Listed below are the distance to the site's neighbours, change in volume per atom and density of states near the Fermi level of 13 point defects in crystals that contain aluminium. All values were obtained from calculations with PBEsol in the unnamed plane-wave code.

| crystal | crystal structure | defect | mean distance to neighbours (Å) | change in volume (%) | DOS within 0.4 eV of the Fermi level (states/eV per atom) |
|---|---|---|---|---|---|
| AlCu | C2/m | 20% Sn | 2.804 | 6.5 | 0.25 |
| Ti2AlC | P6_3/mmc | N-doped, cell of 32 atoms | 2.071 | −0.7 | 0.39 |
| Al3Fe5 | Im-3m | Si-doped, cell of 32 atoms | 2.385 | −0.8 | 0.98 |
| Al3NiCuPt | R3m | Au-doped, cell of 24 atoms | 2.777 | 2.2 | 0.46 |
| AlPt | P2_13 | Fe-doped, cell of 32 atoms | 2.569 | −0.7 | 0.32 |
| Al5Ni3 | C2/m | Ga-doped, cell of 32 atoms | 2.645 | 0.0 | 0.41 |
| Al3CoNi2 | P-3m1 | Ga-doped, cell of 36 atoms | 2.473 | 0.1 | 0.58 |
| Ti4TaAl2C3 | R3m | Cl-doped, cell of 40 atoms | 2.268 | 1.1 | 0.37 |
| CaAl2Ni3 | P6/mmm | Ba-doped, cell of 36 atoms | 3.219 | 1.7 | 0.46 |
| Ta4AlC3 | P6_3/mmc | 12.5% Ti | 2.181 | −1.3 | 0.25 |
| AlAu4 | R-3m | Ga-doped, cell of 35 atoms | 2.817 | 0.1 | 0.31 |
| Al4CoNi3 | P4/mmm | Fe-doped, cell of 64 atoms | 2.458 | 0.0 | 0.52 |
| Ti3Ta3Al2C4 | P-3m1 | Mo-doped, cell of 48 atoms | 2.206 | −0.3 | 0.30 |

In this set, the change in volume per atom is largest for AlCu with 20% Sn and smallest for Ta4AlC3 with 12.5% Ti, with values of 6.5 % and −1.3 %. Crystals with a larger distance to the site's neighbours mostly have a larger change in volume per atom as well. This does not hold for Fe-doped AlPt and Cl-doped Ti4TaAl2C3. The distance to the site's neighbours of Fe-doped AlPt is larger (2.569 Å against 2.268 Å), but its change in volume per atom is smaller (−0.7 % against 1.1 %). Another deviation is observed for Si-doped Al3Fe5 relative to Mo-doped Ti3Ta3Al2C4. The distance to the site's neighbours of Si-doped Al3Fe5 is larger (2.385 Å versus 2.206 Å), whereas the change in volume per atom of Si-doped Al3Fe5, at −0.8 %, is smaller than that of Mo-doped Ti3Ta3Al2C4, at −0.3 %. AlCu with 20% Sn (distance to the site's neighbours 2.804 Å, change in volume per atom 6.5 %) and Au-doped Al3NiCuPt (distance to the site's neighbours 2.777 Å, change in volume per atom 2.2 %) agree closely in the first property but not in the second.